**Table of density and mean nearest-neighbour distance for crystals that contain antimony**

I ran PBE+D3 calculations in CP2K 2026.2 for 15 crystals that contain antimony. The table gives their density and mean nearest-neighbour distance. Mean atomic mass needs no calculation here. The formula alone gives it.

| crystal | density (g/cm³) | mean nearest-neighbour distance (Å) | mean atomic mass (u) |
|---|---|---|---|
| BiSbTe2Se (C2/m) | 6.85 | 3.03 | 132.98 |
| BiSbTe2 (P3m1) | 7.22 | 3.09 | 146.48 |
| Al6Sb5As (Cm) | 4.08 | 2.62 | 70.47 |
| Bi3SbTe5Se (Cm) | 7.27 | 3.05 | 146.57 |
| Ga6Sb5N (Cm) | 5.52 | 2.44 | 86.76 |
| Al3BSb2As2 (Pmm2) | 4.25 | 2.44 | 60.64 |
| Cu3SbP2Cl2 (Fmm2) | 4.53 | 2.31 | 55.66 |
| Ga6Sb5P (Cm) | 5.21 | 2.58 | 88.18 |
| Ga6Sb5As (Cm) | 5.32 | 2.61 | 91.84 |
| In2SbAs (R3m) | 5.44 | 2.72 | 106.58 |
| In6Sb5As (Cm) | 5.47 | 2.79 | 114.39 |
| Al3GaSbAs2P (Pm) | 3.91 | 2.46 | 56.66 |
| GaSb (zinc blende) | 5.37 | 2.68 | 95.74 |
| Ca4SbAs (I4mm) | 3.39 | 3.07 | 59.50 |
| BiSbO4 (Cmmm) | 7.33 | 2.09 | 65.79 |

Crystals with a larger mean nearest-neighbour distance mostly have a higher mean atomic mass as well. It is a tendency, not a strict rule. Ca4SbAs and Ga6Sb5As go against this. Ca4SbAs has the larger mean nearest-neighbour distance, 3.07 Å against 2.61 Å. Yet its mean atomic mass is lower, 59.50 u against 91.84 u. The mean nearest-neighbour distance of BiSbTe2 is the largest here, 3.09 Å. The mean nearest-neighbour distance of BiSbO4 is the smallest, 2.09 Å. Bi3SbTe5Se has a mean nearest-neighbour distance of 3.05 Å and Ca4SbAs one of 3.07 Å, nearly the same. The mean atomic mass is 146.57 u for Bi3SbTe5Se but 59.50 u for Ca4SbAs. In the series Al6Sb5As 2.62 Å, Ga6Sb5As 2.61 Å, In6Sb5As 2.79 Å, one element moves down its group. The mean nearest-neighbour distance goes up at some steps and down at others.